### Volume per atom, Poisson's ratio, transverse speed of sound and elastic constant C11 of crystals of three elements

Here we turn to 9 crystals of three elements, whose volume per atom, Poisson's ratio, transverse speed of sound and elastic constant C11 were calculated with r2SCAN. All calculations were made in VASP, and the table below sets out the results.

| crystal | volume per atom (Å³) | Poisson's ratio | transverse speed of sound (km/s) | C11 (GPa) |
|---|---|---|---|---|
| SrCd2Sb2 (P-3m1) | 30.898 | 0.29 | 1.87 | 83.14 |
| BaAlGe (P-6m2) | 28.430 | 0.19 | 2.86 | 111.51 |
| Si2GeSn (P-4m2) | 24.154 | 0.22 | 3.45 | 146.35 |
| Ti3TlN (Pm-3m) | 14.761 | 0.46 | 1.34 | 168.73 |
| Sc3SnC (Pm-3m) | 18.597 | 0.18 | 4.29 | 235.74 |
| GaCuO2 (R-3m) | 10.975 | 0.33 | 3.22 | 257.26 |
| PbGeO3 (cubic perovskite) | 11.272 | 0.24 | 3.65 | 333.92 |
| Sc3InN4 (R-3m) | 11.779 | 0.23 | 5.05 | 414.30 |
| CaTa2O6 (Fm-3m) | 13.565 | 0.28 | 4.17 | 502.14 |

On the whole, the volume per atom is smaller where the elastic constant C11 is higher. This is a tendency, not a strict law. The tendency does not hold for CaTa2O6 and GaCuO2. Here the crystal with the higher elastic constant C11, CaTa2O6 (502.14 GPa against 257.26 GPa), has the larger volume per atom: 13.565 Å³ against 10.975 Å³. The largest volume per atom in the table belongs to SrCd2Sb2 (30.898 Å³), the smallest to GaCuO2 (10.975 Å³). Among the 3 crystals that contain oxygen, the mean volume per atom is 11.937 Å³. The remaining crystals have a mean of 21.436 Å³.